This brief collects calculated values of effective hole mass and volume per atom for 8 crystals that contain indium. All calculations were done with LDA in CP2K.

```
crystal             hole mass (mₑ)  volume per atom (Å³)
ScAl2InS6 (Cm)               1.445                19.825
Rb2GaInSe4 (I-42m)           0.535                27.357
ScInN2 (I4_1/amd)            0.502                11.668
Y2ScInN4 (Pmmm)              0.409                12.864
AlGaIn2N4 (Cm)               0.307                12.854
AlGa2InP4 (Amm2)             0.221                21.032
GaIn3Se2S2 (P3m1)            0.154                25.584
Ga2In3P5 (R3m)               0.139                22.805
```

Among these crystals, Rb2GaInSe4 has the largest volume per atom (27.357 Å³) and ScInN2 the smallest (11.668 Å³). There is no clear connection between the volume per atom and the effective hole mass of these crystals. Taking only the 3 crystals that contain nitrogen, the volume per atom averages 12.462 Å³. The remaining crystals average 23.321 Å³.

Not all of these crystals have necessarily been made. Calculations like these cannot tell, and some exist only on paper.